### Calculated minimum direct gap, mean nearest-neighbour distance and ionisation energy of films with (010) faces

Below are minimum direct gap, mean nearest-neighbour distance and ionisation energy of 11 films with (010) faces, calculated with PBEsol using VASP.

| crystal | crystal structure | film | minimum direct gap (eV) | mean nearest-neighbour distance (Å) | ionisation energy (eV) |
|---|---|---|---|---|---|
| PbCl2(010) | Pnma | 4.5 Å | 3.1 | 2.77 | 7.158 |
| Bi2Sb2Te5Se(010) | Cm | 4.3 Å | 1.2 | 2.76 | 4.796 |
| Sr3As4(010) | Fdd2 | 13.3 Å | 0.7 | 2.76 | 3.406 |
| Mg2ZnHg2Te5(010) | Cm | 4.5 Å | 1.9 | 2.67 | 5.442 |
| Au2S3(010) | Fdd2 | 10.6 Å | 0.4 | 2.32 | 5.219 |
| Cu2BrCl(010) | Pmc2_1 | 6.6 Å | 1.3 | 2.27 | 5.056 |
| Sc3InN4(010) | C2/m | 6.4 Å | 1.0 | 2.08 | 4.193 |
| ScInN2(010) | Pmc2_1 | 12.2 Å | 1.7 | 2.07 | 5.291 |
| Li2TaNbO6(010) | Amm2 | 9.8 Å | 3.1 | 1.88 | 7.601 |
| Zr3Si3Br2N6F4(010) | – | 7 Å, Br at the surface | 2.8 | 1.82 | 5.795 |
| AlGaB2N4(010) | Cm | 4.2 Å | 1.5 | 1.57 | 5.470 |

Crystals with a larger minimum direct gap mostly have a higher ionisation energy as well. The trend does not hold for Bi2Sb2Te5Se(010) and Au2S3(010). Although the minimum direct gap of Bi2Sb2Te5Se(010) is larger (1.2 eV versus 0.4 eV), its ionisation energy is lower (4.796 eV versus 5.219 eV).